Crystals of four elements: band gaps

The table lists the band gaps of 13 crystals of four elements, calculated with GLLB-SC in GPAW 26.7.0. The structures come from a prior relaxation with r2SCAN. The mean atomic mass does not come from the calculations. It follows from the formula.

```
crystal      structure  mean atomic mass (u)  band gap (eV)
Ca2PH3O6         P-62m                  17.5            4.2
SrTiAl2O6          R32                  28.5            3.5
Mg3Zn3Al4N8         C2                  27.2            3.4
Tl3AsSe2S           Cm                 125.4            1.7
NaTi2BiO6           R3                  42.4            4.5
Zn2Cd2Se3S          Pm                  78.1            1.9
MgCd3HgSe5          Cm                  95.7            1.4
Sr2MgWO6          I4/m                  47.9            5.2
ZrSn2PbO6        Fm-3m                  63.2            3.4
Cd6Te3Se2S        P3m1                 103.9            0.7
Be2CdHgS4         P3m1                  57.4            1.9
AlInAsP           P3m1                  61.9            2.2
MgPbTeSe           R3m                 109.5            1.4
```

Sr2MgWO6 has the largest band gap in the table, 5.2 eV, and Cd6Te3Se2S the smallest, 0.7 eV. The band gap and the mean atomic mass largely move in opposite directions. Compare Sr2MgWO6 with Mg3Zn3Al4N8: Sr2MgWO6 has the larger band gap (5.2 eV versus 3.4 eV) but the higher mean atomic mass (47.9 u versus 27.2 u). The 5 crystals that contain oxygen have a mean band gap of 4.2 eV, the others one of 1.8 eV.